## Calculated defect formation energy and gap between filled and empty levels, point defects in crystals that contain tellurium

The table lists defect formation energy and gap between filled and empty levels for 9 point defects in crystals that contain tellurium. We compute all values with PBE in VASP 6.6.1.

```
crystal	crystal structure	defect	defect formation energy (eV)	gap between filled and empty levels (eV)
GeTe	R3m	O interstitial, cell of 33 atoms	-0.538	0.440
CdHg2Te2Se	P3m1	Se-on-Te antisite (next to 1 Cd and 3 Hg), cell of 24 atoms	-0.134	0.000
Cs2Te3	Cmc2_1	Te vacancy (5-fold site), cell of 29 atoms	0.046	0.441
ZnCdTeSe	R3m	Cd-on-Zn antisite, cell of 28 atoms	0.150	0.576
Zn4Te2SeS	Cm	Te-on-S antisite, cell of 32 atoms	0.627	1.059
In2BiSbTe6	–	In-on-Te antisite (next to 2 Bi and 1 In), sheet, cell of 20 atoms	1.136	0.000
Ga7Te10	R32	Te vacancy (site 5 of 5), cell of 33 atoms	1.647	0.743
Bi2Sb2Te5Se	Cm	Sb vacancy (site 2 of 2), cell of 29 atoms	1.661	0.000
Ge2TeS	Cm	Te interstitial, cell of 37 atoms	1.917	0.000
```

The defect formation energy does not follow the gap between filled and empty levels in any clear way here. The energies listed are for neutral defects, where atoms move to or from the pure elements.